## Young's modulus and elastic constant C13 of selected crystals that contain magnesium

The Young's modulus and elastic constant C13 of 7 crystals that contain magnesium were determined by PBE+D3(BJ) calculations in CP2K and are presented below.

| crystal | Young's modulus (GPa) | C13 (GPa) |
|---|---|---|
| MgTl2As2 (R-3m) | 29.3 | 29 |
| Mg4ZnSe5 (I4/m) | 115.9 | 32 |
| MgAl2As2 (R-3m) | 95.0 | 34 |
| Mg2SeS (R3m) | 43.3 | 37 |
| MgSnO3 (R-3) | 193.9 | 72 |
| MgGeO3 (R-3) | 237.8 | 72 |
| Mg4ZnO5 (I4/m) | 272.5 | 95 |

A higher elastic constant C13 is, for the most part, accompanied by a higher Young's modulus. This tendency is not without exceptions. Although Mg2SeS has the higher elastic constant C13 (37 GPa against 32 GPa for Mg4ZnSe5), its Young's modulus of 43.3 GPa is lower than that of Mg4ZnSe5, 115.9 GPa. Among the crystals considered, Mg4ZnO5 has the highest elastic constant C13 (95 GPa), while MgTl2As2 has the lowest (29 GPa). Crystals that contain oxygen, 3 in number, show a mean elastic constant C13 of 80 GPa, whereas the others show a mean of 33 GPa.